This table covers 6 crystals of space group C2. Its columns hold the static permittivity and refractive index, which we obtain from PBE calculations in Quantum ESPRESSO.

| crystal | static relative permittivity | long-wavelength refractive index |
|---|---|---|
| HfSi2O6 | 5 | 1.6 |
| Si2GeO6 | 5 | 1.6 |
| SiGe3O8 | 5 | 1.6 |
| TiSi2O6 | 6 | 1.7 |
| Al2B3As5 | 12 | 3.3 |
| Cd4P6ICl | 17 | 3.1 |

Where the static permittivity is higher, the refractive index tends to be higher too. Cd4P6ICl and Al2B3As5 break the tendency. The static permittivity is higher for Cd4P6ICl (17, against 12), while the refractive index is lower for Cd4P6ICl (3.1, against 3.3).